# Calculated values of volume per atom and Young's modulus: crystals that contain lanthanum

Calculated volume per atom and Young's modulus are given below for 11 crystals that contain lanthanum. All values were obtained with PBEsol using the unnamed plane-wave code.

| crystal | volume per atom (Å³) | Young's modulus (GPa) |
|---|---|---|
| La2TiRuO6 (P4/mmm) | 12.015 | 130.43 |
| LaLu3Zr4O14 (R-3m) | 12.970 | 232.47 |
| La3LuZr4O14 (R-3m) | 13.708 | 226.01 |
| NaLaPb2O6 (P4/mmm) | 14.926 | 127.66 |
| LaVMo2 (P2/m) | 19.049 | 70.99 |
| LaNbS4 (C2/c) | 22.631 | 72.79 |
| LiLaGe (P6_3mc) | 22.685 | 93.78 |
| LaCdGe (P6_3mc) | 24.673 | 100.07 |
| La3MgO (Pm-3m) | 25.677 | 86.57 |
| LaScPb (I4/mmm) | 29.194 | 58.64 |
| La2Br5Cl (Pm) | 29.494 | 42.42 |

La2Br5Cl has the largest volume per atom in the table, at 29.494 Å³, while La2TiRuO6 has the smallest, at 12.015 Å³. As a rule, though not always, a higher Young's modulus comes with a smaller volume per atom. Compare LaCdGe and LaVMo2: the Young's modulus is higher for LaCdGe (100.07 GPa as opposed to 70.99 GPa), yet the volume per atom of LaCdGe is larger, at 24.673 Å³ against 19.049 Å³.